**Crystals that contain sulfur: band gap, effective hole mass and transverse speed of sound**

For each of 21 crystals that contain sulfur, the table gives band gap, effective hole mass and transverse speed of sound. The values come from calculations with PBEsol, carried out in Quantum ESPRESSO.

```json
[
  {"crystal": "SrPb3S4", "structure": "Pm-3m", "band gap (eV)": 0.3, "hole mass (mₑ)": 0.12, "transverse speed of sound (km/s)": 2.166},
  {"crystal": "Cd4Se3S", "structure": "P-43m", "band gap (eV)": 0.5, "hole mass (mₑ)": 0.15, "transverse speed of sound (km/s)": 1.700},
  {"crystal": "Cd3SeS2", "structure": "I-4m2", "band gap (eV)": 0.7, "hole mass (mₑ)": 0.22, "transverse speed of sound (km/s)": 1.803},
  {"crystal": "Zn2CdHgS4", "structure": "R3m", "band gap (eV)": 0.6, "hole mass (mₑ)": 0.28, "transverse speed of sound (km/s)": 2.035},
  {"crystal": "MgHgS2", "structure": "P3m1", "band gap (eV)": 0.7, "hole mass (mₑ)": 0.29, "transverse speed of sound (km/s)": 1.784},
  {"crystal": "CdZnS2", "structure": "P-4m2", "band gap (eV)": 1.4, "hole mass (mₑ)": 0.31, "transverse speed of sound (km/s)": 2.287},
  {"crystal": "Zn3CdSeS3", "structure": "R3m", "band gap (eV)": 1.4, "hole mass (mₑ)": 0.32, "transverse speed of sound (km/s)": 2.397},
  {"crystal": "Ca2TeS", "structure": "P4/mmm", "band gap (eV)": 1.5, "hole mass (mₑ)": 0.33, "transverse speed of sound (km/s)": 2.915},
  {"crystal": "MgHgS2", "structure": "P-4m2", "band gap (eV)": 1.0, "hole mass (mₑ)": 0.34, "transverse speed of sound (km/s)": 1.809},
  {"crystal": "ZnS", "structure": "zinc blende", "band gap (eV)": 2.1, "hole mass (mₑ)": 0.35, "transverse speed of sound (km/s)": 2.860},
  {"crystal": "Mg2SeS", "structure": "P4/mmm", "band gap (eV)": 2.1, "hole mass (mₑ)": 0.41, "transverse speed of sound (km/s)": 3.728},
  {"crystal": "Li8Te3S", "structure": "Pm-3m", "band gap (eV)": 2.2, "hole mass (mₑ)": 0.48, "transverse speed of sound (km/s)": 2.600},
  {"crystal": "Ba4SeS3", "structure": "Pm-3m", "band gap (eV)": 2.0, "hole mass (mₑ)": 0.50, "transverse speed of sound (km/s)": 2.343},
  {"crystal": "KYS2", "structure": "R-3m", "band gap (eV)": 2.2, "hole mass (mₑ)": 0.54, "transverse speed of sound (km/s)": 3.077},
  {"crystal": "BPS4", "structure": "I-4", "band gap (eV)": 2.2, "hole mass (mₑ)": 0.54, "transverse speed of sound (km/s)": 3.332},
  {"crystal": "AuIrS2", "structure": "R-3m", "band gap (eV)": 0.9, "hole mass (mₑ)": 0.59, "transverse speed of sound (km/s)": 1.970},
  {"crystal": "RbLaS2", "structure": "R-3m", "band gap (eV)": 2.5, "hole mass (mₑ)": 0.74, "transverse speed of sound (km/s)": 2.392},
  {"crystal": "AlInS3", "structure": "P6_3/mmc", "band gap (eV)": 1.1, "hole mass (mₑ)": 0.77, "transverse speed of sound (km/s)": 2.909},
  {"crystal": "BaAgSF", "structure": "P4/nmm", "band gap (eV)": 1.4, "hole mass (mₑ)": 0.77, "transverse speed of sound (km/s)": 2.156},
  {"crystal": "Na4ZnCdS4", "structure": "I222", "band gap (eV)": 2.0, "hole mass (mₑ)": 0.77, "transverse speed of sound (km/s)": 2.007},
  {"crystal": "LiSbS2", "structure": "R-3m", "band gap (eV)": 0.9, "hole mass (mₑ)": 0.86, "transverse speed of sound (km/s)": 2.725}
]
```

Crystals with a larger band gap tend to have a higher transverse speed of sound. An exception is Na4ZnCdS4: its band gap is larger than that of LiSbS2 (2.0 eV against 0.9 eV), but its transverse speed of sound is lower (2.007 km/s against 2.725 km/s).

PBEsol usually underestimates band gaps relative to measurement.